Calculated ionisation energy and electron affinity of single layers

In this section we turn to 9 single layers, whose ionisation energy and electron affinity were calculated with PBE using GPAW and are set out in the table below.

```json
[
  {"crystal": "MnFeP2Se6", "ionisation energy (eV)": 4.9, "electron affinity (eV)": 4.441},
  {"crystal": "LuBiI6", "ionisation energy (eV)": 6.6, "electron affinity (eV)": 3.556},
  {"crystal": "V2WMoO10", "ionisation energy (eV)": 5.7, "electron affinity (eV)": 5.447},
  {"crystal": "ZnSn2O3", "ionisation energy (eV)": 4.9, "electron affinity (eV)": 2.917},
  {"crystal": "InCuTe2", "ionisation energy (eV)": 4.7, "electron affinity (eV)": 4.033},
  {"crystal": "Sb4Se3S3", "ionisation energy (eV)": 5.6, "electron affinity (eV)": 5.076},
  {"crystal": "ZrHfBr2N2", "ionisation energy (eV)": 6.3, "electron affinity (eV)": 4.512},
  {"crystal": "MnNiP2S6", "ionisation energy (eV)": 5.3, "electron affinity (eV)": 5.091},
  {"crystal": "MgCdI4", "ionisation energy (eV)": 6.4, "electron affinity (eV)": 4.050}
]
```

As far as this set of crystals is concerned, the ionisation energy gives no clear indication of the electron affinity.